Crystals that contain oxygen: calculated band gap and maximum atomic spin moment

For this exercise we took 11 crystals that contain oxygen and calculated their band gap and maximum atomic spin moment with r2SCAN, using VASP. The results are in the table. We did not relax the structures in this step. They had already been relaxed with PBEsol.

```json
[
  {"crystal": "MnO2", "structure": "Pnnm", "band gap (eV)": 0.32, "max. spin moment of an atom (μB)": 2.7},
  {"crystal": "Li2Nb3MnO8", "structure": "R3m", "band gap (eV)": 0.56, "max. spin moment of an atom (μB)": 4.2},
  {"crystal": "PrO2", "structure": "fluorite", "band gap (eV)": 0.00, "max. spin moment of an atom (μB)": 1.2},
  {"crystal": "Na2IrO3", "structure": "C2/m", "band gap (eV)": 0.00, "max. spin moment of an atom (μB)": 0.6},
  {"crystal": "BaSrRu2O6", "structure": "Fm-3m", "band gap (eV)": 0.00, "max. spin moment of an atom (μB)": 1.4},
  {"crystal": "TiFe2PbO6", "structure": "R3", "band gap (eV)": 1.38, "max. spin moment of an atom (μB)": 4.0},
  {"crystal": "ScFe2RuO6", "structure": "R3", "band gap (eV)": 0.00, "max. spin moment of an atom (μB)": 3.9},
  {"crystal": "Cr2CuO3", "structure": "C2/m", "band gap (eV)": 0.48, "max. spin moment of an atom (μB)": 3.5},
  {"crystal": "TiCoO3", "structure": "R-3", "band gap (eV)": 0.73, "max. spin moment of an atom (μB)": 2.6},
  {"crystal": "BaSrRu2O6", "structure": "Imm2", "band gap (eV)": 0.00, "max. spin moment of an atom (μB)": 1.4},
  {"crystal": "FeBO3", "structure": "R-3c", "band gap (eV)": 0.72, "max. spin moment of an atom (μB)": 4.2}
]
```

A close look at TiCoO3 and FeBO3 was useful. Their band gap was almost equal, 0.73 eV and 0.72 eV, yet the maximum atomic spin moment was 2.6 μB for TiCoO3 and 4.2 μB for FeBO3. As a rule, a larger band gap went along with a larger maximum atomic spin moment in this table. The rule was a tendency, and it had exceptions. The trend did not hold for every pair. TiCoO3 had the larger band gap (0.73 eV against 0.00 eV), yet its maximum atomic spin moment (2.6 μB) was smaller than that of ScFe2RuO6 (3.9 μB).